A table of computed electron affinity, band gap and ionisation energy for sheets that contain sulfur

We report the electron affinity, band gap and ionisation energy of 6 sheets that contain sulfur. All values were computed with PBEsol+D3(BJ) in GPAW 26.7.0. All structures had been relaxed with r2SCAN+D3(BJ) before these calculations.

| crystal | form | electron affinity (eV) | band gap (eV) | ionisation energy (eV) |
|---|---|---|---|---|
| Cu2SO4 | 3 layers | 3.620 | 1.552 | 5.2 |
| Sn2Se3S | 2 layers | 5.270 | 0.728 | 6.0 |
| In2SeS | 2 layers | 4.674 | 1.185 | 5.9 |
| GaIn5Se4S2 | single layer | 4.500 | 1.497 | 6.0 |
| Sn3Se2S4 | 2 layers | 5.278 | 0.894 | 6.2 |
| SnS2 | 3 layers | 5.238 | 1.508 | 6.7 |

Crystals with a larger electron affinity tend to have a smaller band gap. The trend is not strict. Sn3Se2S4 and Sn2Se3S form an exception. Sn3Se2S4 leads in electron affinity, with 5.278 eV against 5.270 eV. Its band gap is larger nonetheless, with 0.894 eV against 0.728 eV. A similar electron affinity does not imply a similar band gap here. Sn3Se2S4 and SnS2 have electron affinities of 5.278 eV and 5.238 eV but band gaps of 0.894 eV and 1.508 eV.